### Calculated maximum gap near the Fermi level and maximum atomic spin moment for titanium-doped crystals

For each of 6 titanium-doped crystals, the maximum gap near the Fermi level and maximum atomic spin moment were calculated with PBE in VASP and entered in the table below.

```
crystal      crystal structure                             defect  max. gap near the Fermi level (eV)  max. spin moment of an atom (μB)
SrFe2P4O14                 P-1         Ti-doped, cell of 42 atoms                                0.82                               4.0
ScFeBi2O6                   R3         Ti-doped, cell of 40 atoms                                1.05                               3.8
YAl2BiO6                   R32         Ti-doped, cell of 40 atoms                                1.95                               0.9
Al3In2N5                  R-3m         Ti-doped, cell of 40 atoms                                1.82                               0.8
Al2In3AsP4                  Cm         Ti-doped, cell of 30 atoms                                0.75                               0.7
Bi2Sb2Te3S3                  –  Ti-doped, sheet, cell of 20 atoms                                0.88                               0.6
```

The maximum gap near the Fermi level ranges from 0.75 eV for Ti-doped Al2In3AsP4 to 1.95 eV for Ti-doped YAl2BiO6. As far as this table goes, the maximum atomic spin moment does not follow the maximum gap near the Fermi level in any clear way. For the 3 crystals that contain aluminium, the mean maximum gap near the Fermi level comes to 1.51 eV. The remaining crystals average 0.92 eV.